### Degree of spin polarisation near the Fermi level, formation energy and net spin moment per atom for a set of crystals of space group Fm-3m

The table lists the degree of spin polarisation near the Fermi level, formation energy and net spin moment per atom of 12 crystals of space group Fm-3m, calculated with PBEsol in GPAW.

| crystal | degree of spin polarisation (%) | formation energy (eV/atom) | net moment per atom (μB) |
|---|---|---|---|
| K3CeF6 | 97 | −3.100 | 0.1 |
| La2TiMnS6 | 19 | −1.463 | 0.3 |
| HfTiCl6 | 77 | −1.634 | 0.2 |
| Ba2RuSnO6 | 89 | −2.011 | 0.2 |
| Fe3Ge | 18 | −0.152 | 1.3 |
| Y2TiAlO6 | 31 | −3.131 | 0.0 |
| La2VCuS6 | 51 | −1.203 | 0.1 |
| HfTiF6 | 100 | −3.361 | 0.2 |
| CaRu2GeO6 | 12 | −1.221 | 0.3 |
| La2MnGa6 | 5 | −0.580 | 0.3 |
| Rb3CeF6 | 97 | −3.109 | 0.1 |
| HfTiBr6 | 82 | −1.275 | 0.2 |

As a tendency, the formation energy is lower where the degree of spin polarisation near the Fermi level is higher. Ba2RuSnO6 breaks this tendency: its degree of spin polarisation near the Fermi level is higher than that of Y2TiAlO6 (89 % against 31 %), yet its formation energy is higher (−2.011 eV/atom against −3.131 eV/atom).